Calculated values of the Poisson's ratio and lattice parameter a for 9 crystals of space group Pm-3m that contain lead are collected in the table. The calculations used PET-OMAD-S in UPET 0.3.1.

```
crystal   Poisson's ratio  a (Å)
Mg8GePb3           0.1972   6.71
BaPb3Se4           0.2996   6.23
Pb4TeSe3           0.3014   6.20
ScPb3Se4           0.3288   5.96
LaPb3S4            0.3643   5.90
Ca3PbS4            0.2533   5.72
Sc3PbSe4           0.3214   5.61
Y3PbS4             0.3462   5.58
Ba3PbO             0.2404   5.43
```

No clear connection between Poisson's ratio and lattice parameter a appears among the crystals listed.